Calculated minimum direct gaps of crystals that contain selenium

For 12 crystals that contain selenium, the minimum direct gaps were calculated with PBE, using FLEUR, and are collected in the table. No calculation is involved in the mean atomic mass, which is fixed by the formula.

```
crystal       structure  mean atomic mass (u)  minimum direct gap (eV)
Sn5Te2SeS2         I4mm                 99.18                      0.3
Pb2SeS             R-3m                131.36                      0.5
Pb2SeS             Pmm2                131.36                      0.5
Pb5Te4Se         I4/mmm                162.54                      0.6
ZnCdSe2            P3m1                 83.93                      0.6
CdPbSeS            P3m1                107.66                      0.8
MgCd2SeS2          P3m1                 65.37                      1.0
ScAgSe2        I4_1/amd                 77.69                      1.1
AlAgSe2           I-42d                 73.20                      1.1
InSe               Pnnm                 96.90                      1.2
Sr2SeO             R-3m                 67.55                      2.2
BeSe        zinc blende                 43.99                      4.2
```

Of the listed crystals, BeSe has the largest minimum direct gap, at 4.2 eV, and Sn5Te2SeS2 the smallest, at 0.3 eV. Crystals with a larger minimum direct gap mostly have a lower mean atomic mass. One exception is given by Pb5Te4Se and Sn5Te2SeS2, with values of minimum direct gap of 0.6 eV and 0.3 eV and values of mean atomic mass of 162.54 u and 99.18 u. Here the crystal with the larger minimum direct gap, Pb5Te4Se, has the higher mean atomic mass. Against the tendency as well, a mean atomic mass of 96.90 u is computed for InSe, which is higher than the 65.37 u of MgCd2SeS2, although the minimum direct gap of InSe (1.2 eV) is larger than that of MgCd2SeS2 (1.0 eV). The 5 crystals that contain sulfur have a mean minimum direct gap of 0.6 eV, against 1.6 eV for the remaining crystals. It is not shown by these calculations whether all of the crystals can be made. Some are known only on paper.